Calculated formation energy, density of states near the Fermi level and volume per atom for crystals of three elements

Calculations with rVV10 in the unnamed plane-wave code give the formation energy, density of states near the Fermi level and volume per atom of the 9 crystals of three elements shown in the table. The mean atomic mass follows from the formula alone and is not computed.

```
crystal,structure,formation energy (eV/atom),DOS within 0.2 eV of the Fermi level (states/eV per atom),volume per atom (Å³),mean atomic mass (u)
Zr3Te2Se4,P3m1,-1.155,0.187,27.83,94
ZnGeSe2,P4mm,-0.094,0.251,24.96,74
SiSeBr2,C2/m,-0.246,0.280,27.02,67
SiSBr2,C2/m,-0.290,0.314,26.55,55
In4BiSb3,I4mm,0.026,0.329,30.83,129
CuGeSe2,P4mm,0.003,0.341,23.25,74
MgSiTe3,R3m,-0.152,0.505,28.45,87
TiClO,Pmmn,-2.503,0.572,16.41,33
Ga2Fe2S5,P-3m1,-0.517,0.841,19.29,46
```

As a rule, though not without exception, a crystal with a higher mean atomic mass also has a larger volume per atom. An exception: CuGeSe2 has a higher mean atomic mass than SiSBr2 (74 u and 55 u), but the volume per atom of CuGeSe2, 23.25 Å³, is smaller than that of SiSBr2, 26.55 Å³. The largest volume per atom in the table belongs to In4BiSb3, with 30.83 Å³. The smallest belongs to TiClO, with 16.41 Å³.